Point defects in crystals that contain phosphorus, calculated maximum shift of a host atom, outward shift of the neighbours and defect formation energy

For 7 point defects in crystals that contain phosphorus, maximum shift of a host atom, outward shift of the neighbours and defect formation energy were calculated with PBE using VASP. The results are tabulated below.

```
crystal    crystal structure                                                                       defect  max. shift of a host atom (Å)  mean outward shift of neighbours (Å)  defect formation energy (eV)
GaInAsP                 P3m1                                          Ga-on-In antisite, cell of 36 atoms                           0.14                                 −0.14                          −0.3
LiPSe2                    Cc  Li-on-P antisite, +2.4% biaxial strain in the (100) plane, cell of 32 atoms                           0.80                                  0.16                          −0.2
GaIn4AsP4                R3m                             As-on-P antisite (site 1 of 4), cell of 30 atoms                           0.08                                  0.07                           0.1
In2AsP                   R3m   In-on-P antisite, +3% biaxial strain in the (0001) plane, cell of 28 atoms                           0.45                                  0.23                           1.8
AlIn3SbP3               Amm2                                          In-on-Sb antisite, cell of 32 atoms                           0.16                                  0.01                           2.0
Al2SbP                 P-4m2                                                  P vacancy, cell of 31 atoms                           0.51                                 −0.25                           3.6
Al4As3P                   Cm                             Al-on-P antisite (site 2 of 2), cell of 32 atoms                           0.18                                  0.16                           3.9
```

Across these crystals, the defect formation energy gives no clear indication of the maximum shift of a host atom. The mean defect formation energy is 3.2 eV for the 3 crystals that contain aluminium and 0.4 eV for the remainder. The defect formation energy is highest for the Al-on-P antisite in Al4As3P, at 3.9 eV, and lowest for the Ga-on-In antisite in GaInAsP, at −0.3 eV. The defects are neutral, and their energies are for atoms exchanged with the pure elements.